Calculated density of states near the Fermi level and work function of films with (110) faces

The following table gives calculated values of density of states near the Fermi level and work function for 13 films with (110) faces. All values were obtained with r2SCAN in GPAW. Prior to these calculations, all structures were relaxed with PBE.

```
crystal     crystal structure                     film  DOS within 0.2 eV of the Fermi level (states/eV per atom)  work function (eV)
TiAl(110)              P4/mmm                    6.0 Å                                                        1.1               4.113
ZnAu(110)           CsCl type                   11.2 Å                                                        0.2               4.894
Nb(110)                   bcc                   18.7 Å                                                        1.4               4.588
W(110)                    bcc                   11.3 Å                                                        0.6               4.818
Be2B(110)        antifluorite                    9.7 Å                                                        0.2               4.827
WSiGe(110)               I4mm                   11.6 Å                                                        0.5               4.335
Cu2Pt(110)               Immm                   10.9 Å                                                        0.4               5.122
InSe(110)           rock salt                    4.2 Å                                                        0.4               5.087
GaCo(110)                   –  12 Å, Ga at the surface                                                        0.5               4.910
SrN2(110)              I4/mmm                   13.6 Å                                                        0.6               1.553
TaW(110)            CsCl type                    4.6 Å                                                        1.3               4.688
Mo6C5(110)               C2/m                    4.4 Å                                                        0.7               3.925
AlNi(110)           CsCl type                   10.2 Å                                                        0.5               4.863
```

In general, the work function decreases as the density of states near the Fermi level increases, although the correspondence is not strict. One departure concerns Nb(110) and SrN2(110). With a density of states near the Fermi level of 1.4 states/eV per atom, Nb(110) exceeds SrN2(110) (0.6 states/eV per atom), while its work function, at 4.588 eV, is larger than that of SrN2(110), at 1.553 eV.